Summary of mean nearest-neighbour distance and surface energy for films with (110) faces

The table below lists the mean nearest-neighbour distance and surface energy of 10 films with (110) faces, as calculated with MACE-MPA-0+D3(BJ) in MACE.

```
crystal        crystal structure    film  mean nearest-neighbour distance (Å)  surface energy (J/m²)
CdTe(110)            zinc blende   7.0 Å                               2.7983                    0.3
Na2S(110)           antifluorite  15.8 Å                               2.7761                    0.6
CdSe(110)            zinc blende  11.0 Å                               2.6275                    0.4
MgZn4O5(110)              I4/mmm   8.5 Å                               2.1317                    1.1
HfC(110)             zinc blende  14.3 Å                               2.1268                    2.3
Mg3Zn2O5(110)             I4/mmm   6.4 Å                               2.1132                    1.2
ZnO(110)             zinc blende   8.2 Å                               1.9454                    1.3
AlN(110)             zinc blende   4.6 Å                               1.8219                    2.7
Y2Si2O7(110)                C2/m   5.4 Å                               1.7461                    1.3
SiO2(110)                 C222_1  13.2 Å                               1.5938                    1.8
```

The data indicate that mean nearest-neighbour distance and surface energy tend to move in opposite directions. A larger mean nearest-neighbour distance is mostly accompanied by a lower surface energy. This does not hold for HfC(110) and Y2Si2O7(110). The mean nearest-neighbour distance is 2.1268 Å for HfC(110) and 1.7461 Å for Y2Si2O7(110), whereas the surface energy is 2.3 J/m² for HfC(110) and 1.3 J/m² for Y2Si2O7(110), so that the surface energy of HfC(110) is higher. The comparison of AlN(110) with SiO2(110) also runs counter to the tendency, since AlN(110) has a larger mean nearest-neighbour distance than SiO2(110), 1.8219 Å against 1.5938 Å, but its surface energy of 2.7 J/m² is higher than the 1.8 J/m² found for SiO2(110). The highest surface energy in the table belongs to AlN(110) (2.7 J/m²). The lowest belongs to CdTe(110) (0.3 J/m²). The mean nearest-neighbour distance is nearly the same for HfC(110) and Mg3Zn2O5(110) (2.1268 Å and 2.1132 Å), but their surface energies differ clearly, at 2.3 J/m² and 1.2 J/m².